Computed lattice parameter a and transverse speed of sound of crystals of space group Pnnm

Here we gather the calculated lattice parameter a and transverse speed of sound of 15 crystals of space group Pnnm. Every value was obtained with PET-MAD-S 1.6 using UPET 0.3.1.

```
crystal   a (Å)  transverse speed of sound (km/s)
RuBi2      6.20                              2.26
FeTe2      5.22                              3.04
RuSb2      6.00                              3.07
AlS        5.46                              3.21
Mg3Al2S6   6.05                              3.34
RuSe2      4.89                              3.42
OsAs2      5.43                              3.50
RuAs2      5.45                              3.76
TaMoN2     4.96                              3.80
HfMoN2     5.13                              3.88
FeAs2      5.27                              3.96
RuP2       5.12                              4.45
NbMoN2     5.00                              4.69
VMoN2      4.87                              5.01
FeS2       4.42                              5.06
```

If we order the crystals by lattice parameter a, we see that those with a larger lattice parameter a mostly have a lower transverse speed of sound, though not in every case. FeAs2 and RuSe2 run against this tendency. FeAs2 has the larger lattice parameter a (5.27 Å against 4.89 Å), while its transverse speed of sound of 3.96 km/s is higher than the 3.42 km/s of RuSe2. A further exception is Mg3Al2S6: its lattice parameter a of 6.05 Å is larger than the 5.22 Å of FeTe2, yet its transverse speed of sound, 3.34 km/s, is higher than that of FeTe2, 3.04 km/s.